## Crystals that contain boron: minimum direct gap and mean nearest-neighbour distance

This memo reports minimum direct gap and mean nearest-neighbour distance for 15 crystals that contain boron. All values come from r2SCAN calculations in VASP 6.6.1.

```
crystal     structure  minimum direct gap (eV)  mean nearest-neighbour distance (Å)
Al4GaB3As8         Cm                      0.8                               2.2228
In5BN6           P31m                      0.4                               1.9136
InCu2BSe4         I-4                      1.0                               2.2407
Al3B5N8            Cm                      3.8                               1.6386
InBP2           P-4m2                      0.7                               2.2233
Al5BP3N3           Cm                      0.6                               1.9497
InBSbP            R3m                      0.8                               2.1981
AlB2N3             Cm                      3.9                               1.5360
B2O3           P3_121                      7.6                               1.3680
LaScB2Se6         R-3                      2.1                               2.1347
ScBN2             R3m                      3.0                               1.7034
TlCu2BSe4         I-4                      0.2                               2.2520
AlGaBP3          P3m1                      1.3                               2.1647
TlBS3          P2_1/c                      2.2                               2.1691
InBN2           I-42d                      2.2                               1.7545
```

In general, where the minimum direct gap is larger, the mean nearest-neighbour distance is smaller. Compare InCu2BSe4 and In5BN6. The minimum direct gap of InCu2BSe4 is larger, 1.0 eV against 0.4 eV, yet its mean nearest-neighbour distance of 2.2407 Å is larger than the 1.9136 Å of In5BN6.